The table below lists the calculated distance to the site's neighbours and maximum atomic spin moment of 16 point defects in crystals that contain oxygen. All values were obtained with PBEsol in VASP 6.6.1.

\begin{tabular}{lrrrr}
\hline
crystal & crystal structure & defect & mean distance to neighbours (Å) & max. spin moment of an atom (μB) \\
\hline
MgZn3O4 & P3m1 & Mn-doped, cell of 32 atoms & 2.0162 & 4.26 \\
FePO4 & P2\_1/c & Co-doped, cell of 24 atoms & 1.9346 & 4.00 \\
Co3O4 & Fd-3m & Ni-doped, cell of 28 atoms & 1.9455 & 2.28 \\
Ba2CaOsO6 & Fm-3m & Rb-doped, cell of 40 atoms & 3.0191 & 0.83 \\
CoPtO2 & R-3m & 14.3\% Cu & 1.9663 & 0.64 \\
SiO2 & P3\_221 & N-doped, cell of 27 atoms & 1.7070 & 0.54 \\
Li2ZnGeO4 & Pc & 12.5\% N & 1.9795 & 0.53 \\
LiTaO3 & Cmcm & Sn-doped, cell of 30 atoms & 2.0353 & 0.50 \\
Sr2ZrTiO6 & I4/m & 16.7\% N & 2.0685 & 0.49 \\
SnC3O8 & C2 & Ga-doped, cell of 24 atoms & 1.8883 & 0.29 \\
Mg2ZnO3 & I4/mmm & 6.67\% N, +0.75\% biaxial strain in the (001) plane & 2.0939 & 0.27 \\
CaMgC2O6 & R-3 & B-doped, cell of 40 atoms & 1.3649 & 0.22 \\
MgAl2O4 & R3m & Hg-doped, cell of 28 atoms & 2.1548 & 0.22 \\
ScAl2InO6 & R3 & Zn-doped, cell of 40 atoms & 2.0613 & 0.10 \\
TaPO5 & C2/c & Sn-doped, cell of 28 atoms & 1.9297 & 0.10 \\
Sr2HfSnO6 & I4/m & In-doped, cell of 40 atoms & 2.1237 & 0.09 \\
\hline
\end{tabular}

Across these crystals, knowing the distance to the site's neighbours says little about the maximum atomic spin moment. Among these crystals, Rb-doped Ba2CaOsO6 has the largest distance to the site's neighbours at 3.0191 Å, while B-doped CaMgC2O6 has the smallest at 1.3649 Å. Ni-doped Co3O4 and Li2ZnGeO4 with 12.5% N have nearly the same distance to the site's neighbours (1.9455 Å and 1.9795 Å), but their maximum atomic spin moment differs clearly, at 2.28 μB and 0.53 μB.